## Calculated band gap and formation energy for crystals that contain sulfur

The table below lists the band gap and formation energy of 10 crystals that contain sulfur, all calculated with PBEsol in the unnamed code.

```
crystal     structure  band gap (eV)  formation energy (eV/atom)
Mn2CdHgS4        P3m1            0.0                       -0.39
LuNbS4         I4_1/a            0.5                       -1.21
WS3            P4/nmm            0.0                       -0.08
Zn2SeS             P2            1.1                       -0.59
MgCd2Hg3S6         Cm            0.3                       -0.55
TaS         NiAs type            0.0                       -0.88
La2FeSnS6       Fm-3m            0.0                       -1.04
Al2AgAuS4         I-4            1.2                       -0.69
AgGaS2           R-3m            0.8                       -0.41
Ba2ZnCoS4      P4/mmm            0.0                       -1.17
```

We see no clear link between the formation energy and the band gap among these crystals. WS3 has the highest formation energy here, -0.08 eV/atom, while LuNbS4 has the lowest formation energy, -1.21 eV/atom.